# Overview of elastic constant C33, elastic constant C12, linear thermal expansion coefficient at 300 K and transverse speed of sound for crystals of space group R-3m

You'll find 18 crystals of space group R-3m listed below together with their elastic constant C33, elastic constant C12, linear thermal expansion coefficient at 300 K and transverse speed of sound, each calculated with PET-OMAD-S using UPET 0.3.1.

```
crystal   C33 (GPa)  C12 (GPa)  linear thermal expansion at 300 K (×10⁻⁶/K)  transverse speed of sound (km/s)
ScGaN2          413        143                                         9.10                               4.1
ZrHfN2          373        139                                         6.26                               3.7
LiCoO2          238        106                                        12.67                               4.2
YSc2InN4        348        102                                        10.33                               4.4
NaYO2           115         61                                        15.02                               3.3
CdSnSe2          78         43                                        20.75                               1.9
CaSi2           125         41                                         9.15                               4.3
LiBiSe2          54         25                                        24.63                               1.8
RbYS2            78         24                                        16.99                               2.7
YTlSe2           72         23                                        22.52                               1.9
CsYS2            89         21                                        10.44                               2.5
NaSbTe2          45         20                                        27.59                               1.7
Ba2PCl           37         19                                        22.40                               2.0
Ba2AsCl          35         18                                        27.49                               1.9
Li3Ga2           89         18                                        30.02                               2.9
Ca2AsI           45         18                                        24.10                               2.2
CsBiSe2          55         15                                        24.31                               1.6
BaZn             47         13                                        22.45                               1.7
```

Of all the crystals here, ScGaN2 has the highest elastic constant C12 (143 GPa) and BaZn the lowest (13 GPa). The table suggests that the elastic constant C33 tends to be higher in crystals whose elastic constant C12 is higher, at least as a rule. There are exceptions, such as LiBiSe2 compared with Li3Ga2. The elastic constant C12 is higher for LiBiSe2, at 25 GPa rather than 18 GPa, and yet the elastic constant C33 is lower, at 54 GPa rather than 89 GPa.